Here we look at 9 crystals of space group Amm2. For each one, the table gives the density, density of states near the Fermi level and formation energy, calculated with PBE using VASP 6.6.1.

| crystal | density (g/cm³) | DOS within 0.2 eV of the Fermi level (states/eV per atom) | formation energy (eV/atom) |
|---|---|---|---|
| WGeO5 | 6.221 | 0.1 | −1.7006 |
| Ba2NbFeO6 | 6.219 | 0.2 | −2.4983 |
| ZrHf3P3C | 9.061 | 0.3 | −1.1565 |
| NbWO5 | 6.137 | 0.4 | −2.3554 |
| V2SiGe3 | 6.706 | 0.4 | −0.1761 |
| HfTi3N2 | 7.334 | 0.5 | −1.2863 |
| Cu3CS | 6.270 | 0.5 | 0.5327 |
| Ni2Ir4Ge3 | 14.607 | 0.8 | −0.0898 |
| MnFeCoPd | 8.643 | 0.8 | 0.0060 |

As a general tendency, the formation energy is higher where the density of states near the Fermi level is higher. HfTi3N2 and V2SiGe3 go against this. With 0.5 states/eV per atom, HfTi3N2 has the higher density of states near the Fermi level (for V2SiGe3 it is 0.4 states/eV per atom), but the formation energy of HfTi3N2, −1.2863 eV/atom, is lower than that of V2SiGe3, −0.1761 eV/atom. On average, the density of states near the Fermi level is 0.2 states/eV per atom for the 3 crystals that contain oxygen and 0.6 states/eV per atom for the remaining ones.